**Longitudinal speed of sound and Poisson's ratio of crystals of three elements**

This table lists the longitudinal speed of sound and Poisson's ratio of 9 crystals of three elements. All values were calculated with PET-MAD-S 1.6 in UPET.

| crystal | longitudinal speed of sound (km/s) | Poisson's ratio |
|---|---|---|
| YCdPd (half-Heusler) | 3.39 | 0.4253 |
| HfSiC2 (Pm) | 6.22 | 0.2747 |
| HfAgGe (I4/mmm) | 4.28 | 0.3101 |
| TaV2C3 (Immm) | 6.74 | 0.2671 |
| Pd2SiGe (Pmc2_1) | 4.99 | 0.3126 |
| W3Si4Ge2 (C2/m) | 6.11 | 0.1736 |
| ZrTaV4 (F-43m) | 4.76 | 0.3528 |
| ScZnAu (P6_3/mmc) | 3.96 | 0.3400 |
| NaCdP (P6_3mc) | 3.85 | 0.2756 |

The highest Poisson's ratio here is that of YCdPd, 0.4253, and the lowest is that of W3Si4Ge2, 0.1736. As a rule, the longitudinal speed of sound is lower where the Poisson's ratio is higher. This is a tendency, not a strict law. ZrTaV4 and NaCdP go against this tendency. ZrTaV4 has the higher Poisson's ratio of the two (0.3528 against 0.2756), yet its longitudinal speed of sound (4.76 km/s) is higher than that of NaCdP (3.85 km/s). Compare HfSiC2 and NaCdP. Their Poisson's ratios, 0.2747 and 0.2756, are close, while their longitudinal speeds of sound are not: 6.22 km/s for HfSiC2, 3.85 km/s for NaCdP.